## Computed maximum atomic spin moment, defect formation energy, outward shift of the neighbours and maximum shift of a host atom for aluminium vacancies in crystals that contain oxygen

What follows is a table of 6 aluminium vacancies in crystals that contain oxygen with their maximum atomic spin moment, defect formation energy, outward shift of the neighbours and maximum shift of a host atom, each value calculated with LDA in VASP.

| crystal | crystal structure | defect | max. spin moment of an atom (μB) | defect formation energy (eV) | mean outward shift of neighbours (Å) | max. shift of a host atom (Å) |
|---|---|---|---|---|---|---|
| ScAlO3 | R-3 | Al vacancy, cell of 39 atoms | 0.31 | 13.0 | 0.218 | 0.3 |
| Al3GaO6 | R3 | Al vacancy (site 3 of 3), cell of 39 atoms | 0.32 | 13.0 | 0.169 | 0.2 |
| Mg2NbAlO6 | R3 | Al vacancy, cell of 39 atoms | 0.33 | 12.2 | 0.234 | 0.3 |
| AlGaO3 | C2/m | Al vacancy, cell of 29 atoms | 0.39 | 13.2 | 0.190 | 0.3 |
| Al2O3 | C2/m | Al vacancy (6-fold site), cell of 29 atoms | 0.40 | 13.4 | 0.203 | 0.4 |
| Al2GaInO6 | Cm | Al vacancy (site 2 of 2), cell of 29 atoms | 0.54 | 11.9 | 0.185 | 0.4 |

No crystal in the table has a maximum atomic spin moment above that of the Al vacancy in Al2GaInO6, which is 0.54 μB, or below that of the Al vacancy in ScAlO3, which is 0.31 μB. The maximum atomic spin moment and the maximum shift of a host atom broadly go together here, so that a larger maximum atomic spin moment usually comes with a larger maximum shift of a host atom. Not every pair fits, though. The Al vacancy in Al3GaO6 has a maximum atomic spin moment of 0.32 μB and the Al vacancy in ScAlO3 one of 0.31 μB, so the Al vacancy in Al3GaO6 is the one with the larger maximum atomic spin moment, and still its maximum shift of a host atom of 0.2 Å is smaller than the 0.3 Å of the Al vacancy in ScAlO3.